The Grüneisen parameter, entropy at 298 K, elastic constant C44 and mean nearest-neighbour distance of 12 crystals of the CsCl type were calculated with PET-OMAD-S in UPET, and the results are collected in the following table.

| crystal | Grüneisen parameter at 300 K | entropy at 298 K (J/(K·mol of atoms)) | C44 (GPa) | mean nearest-neighbour distance (Å) |
|---|---|---|---|---|
| GaIr | 2.4 | 36 | 89 | 2.6147 |
| YIn | 1.8 | 44 | 46 | 3.2087 |
| ZrOs | 1.7 | 33 | 85 | 2.8128 |
| InNi | 2.8 | 40 | 62 | 2.6859 |
| GaRh | 2.5 | 34 | 84 | 2.5875 |
| AlIr | 2.1 | 27 | 131 | 2.5886 |
| BeNi | 1.5 | 18 | 136 | 2.2385 |
| MnSi | 2.0 | 21 | 134 | 2.3967 |
| BeRh | 1.9 | 22 | 95 | 2.3829 |
| WMo | 1.8 | 31 | 99 | 2.7206 |
| CaCd | 1.4 | 44 | 30 | 3.2621 |
| LuHg | 2.2 | 54 | 38 | 3.1096 |

The mean nearest-neighbour distance and the entropy at 298 K tend to rise together: where the mean nearest-neighbour distance is larger, the entropy at 298 K is usually higher too. A case that runs against it is ZrOs, whose mean nearest-neighbour distance of 2.8128 Å exceeds the 2.6147 Å of GaIr, while its entropy at 298 K of 33 J/(K·mol of atoms) is lower than the value for GaIr, 36 J/(K·mol of atoms). The mean nearest-neighbour distance ranges from 2.2385 Å for BeNi up to 3.2621 Å for CaCd.